The work function and net spin moment per atom of 9 films with (100) faces have been calculated with PBE, using VASP 6.6.1. The results are collected in the following table.

```
crystal	crystal structure	film	work function (eV)	net moment per atom (μB)
ZrCoH3(100)	Cmcm	7.1 Å	3.72	0.16
CeAl2Ga2(100)	I4/mmm	4.2 Å	4.15	0.22
MgMnGe(100)	P4/nmm	7.8 Å	4.19	0.83
TiTa2VSi4(100)	–	7 Å, V at the surface	4.21	0.09
Mn2AlB2(100)	Cmmm	5.8 Å	4.48	0.75
FeNi(100)	C2/m	16.4 Å	4.88	1.66
Ni5Pd(100)	C2/m	18.6 Å	5.01	0.63
La2NiS4(100)	I4/mmm	11.7 Å	5.07	0.12
VO2(100)	C2/m	5.7 Å	5.12	0.33
```

The largest work function in the table is found for VO2(100) (5.12 eV), the smallest for ZrCoH3(100) (3.72 eV). No clear relation between the net spin moment per atom and the work function is seen in this table. For the 3 entries that contain nickel, the mean work function comes to 4.99 eV. The other entries give a mean of 4.31 eV.